Change in volume per atom, distance to the site's neighbours and maximum gap near the Fermi level in point defects in crystals that contain selenium

Calculations with PBE+D3(BJ) in GPAW 26.7.0 gave the change in volume per atom, distance to the site's neighbours and maximum gap near the Fermi level of 9 point defects in crystals that contain selenium. The table shows the results.

```
crystal,crystal structure,defect,change in volume (%),mean distance to neighbours (Å),max. gap near the Fermi level (eV)
GaInTeSe,P-6m2,12.5% Si,-0.040,2.5690,0.2
W2SeS3,P-3m1,5.56% F,-0.695,2.2985,0.5
W4Se5S3,P3m1,"Ta-doped, cell of 36 atoms",0.412,2.5554,0.6
Ga4TeSeS2,P3m1,"Si-doped, cell of 32 atoms",-0.467,2.2890,0.2
Mo4Se5S3,Pm,10% As,-1.368,2.5316,0.4
MoSe2,P6_3/mmc,"Bi-doped, cell of 24 atoms",1.823,2.8589,0.6
Zr2Sn2SeS7,P3m1,"Al-doped, cell of 36 atoms",-2.958,2.4481,0.3
HfSe2,CdI2 type,"Zr-doped, cell of 27 atoms",-0.035,2.6833,0.2
W3SeS5,Cm,"Nb-doped, cell of 27 atoms",-0.161,2.4645,0.8
```

The change in volume per atom ranges from −2.958 % for Al-doped Zr2Sn2SeS7 to 1.823 % for Bi-doped MoSe2. Crystals with a larger distance to the site's neighbours mostly have a larger change in volume per atom as well.

An exception is Mo4Se5S3 with 10% As. Its distance to the site's neighbours of 2.5316 Å is larger than the 2.2890 Å of Si-doped Ga4TeSeS2. Its change in volume per atom of −1.368 % is smaller than the −0.467 % of Si-doped Ga4TeSeS2. The mean change in volume per atom is −0.873 % for the 6 crystals that contain sulfur. It is 0.583 % for the remaining ones.